# Mean nearest-neighbour distance and density for a set of crystals of space group P4/mmm

Calculations with PET-OMat-S in UPET 0.3.1 have given us the mean nearest-neighbour distance and density of 11 crystals of space group P4/mmm, which are set out in the table below. No calculation stands behind the mean atomic mass, which we obtained from the formula of each crystal.

| crystal | mean nearest-neighbour distance (Å) | mean atomic mass (u) | density (g/cm³) |
|---|---|---|---|
| Mn2PdIr | 2.66 | 102.13 | 11.6 |
| TaVFe2 | 2.50 | 85.90 | 11.0 |
| AlTlSeS | 2.80 | 85.60 | 6.1 |
| MnNi2Sb | 2.61 | 73.52 | 8.5 |
| AlNi6Pt | 2.52 | 71.78 | 10.2 |
| Al3Co2Ag | 2.53 | 51.11 | 6.4 |
| NiPdSi4 | 2.39 | 46.24 | 5.2 |
| MnAl2Co | 2.51 | 41.96 | 5.7 |
| VCoSi2 | 2.50 | 41.51 | 5.8 |
| Ca2TiCoO6 | 2.04 | 28.29 | 4.2 |
| TiAlN2 | 2.08 | 25.72 | 4.7 |

The table suggests that a larger mean nearest-neighbour distance goes, more often than not, with a higher mean atomic mass. The comparison between Al3Co2Ag and TaVFe2 runs the other way. Although the mean nearest-neighbour distance of Al3Co2Ag is larger, at 2.53 Å against 2.50 Å, its mean atomic mass is lower, at 51.11 u against 85.90 u.